## Crystals that contain scandium: calculated density, shear modulus, elastic constant C44 and Poisson's ratio

The following table contains calculated values of the density, shear modulus, elastic constant C44 and Poisson's ratio for 9 crystals that contain scandium. The calculations were performed in VASP with PBE.

| crystal | density (g/cm³) | shear modulus (GPa) | C44 (GPa) | Poisson's ratio |
|---|---|---|---|---|
| Sc4AlN5 (R-3m) | 4.2 | 146 | 137.63 | 0.214 |
| ScInN2 (P-3m1) | 6.3 | 114 | 98.06 | 0.237 |
| ScGaInN3 (P-3m1) | 6.6 | 97 | 91.23 | 0.278 |
| ScPt3 (Cu3Au type) | 16.3 | 94 | 115.13 | 0.297 |
| ScGa2BiO6 (R3) | 6.9 | 59 | 52.09 | 0.309 |
| Sc3AlSi (Pm-3m) | 2.6 | 40 | 24.07 | 0.232 |
| ScZr3 (Cu3Au type) | 5.7 | 35 | 47.08 | 0.310 |
| LiScF4 (R-3m) | 3.1 | 24 | 32.11 | 0.335 |
| LaSc3 (Fm-3m) | 4.1 | 17 | 42.21 | 0.334 |

- The data indicate that elastic constant C44 and density tend to increase together. A higher elastic constant C44 is mostly accompanied by a higher density.
- This does not hold for Sc4AlN5 and ScGa2BiO6. The elastic constant C44 is 137.63 GPa for Sc4AlN5 and 52.09 GPa for ScGa2BiO6, whereas the density is 4.2 g/cm³ for Sc4AlN5 and 6.9 g/cm³ for ScGa2BiO6, so that the density of Sc4AlN5 is lower.
- Of the crystals in the table, ScPt3 has the highest density, at 16.3 g/cm³, and Sc3AlSi has the lowest, at 2.6 g/cm³.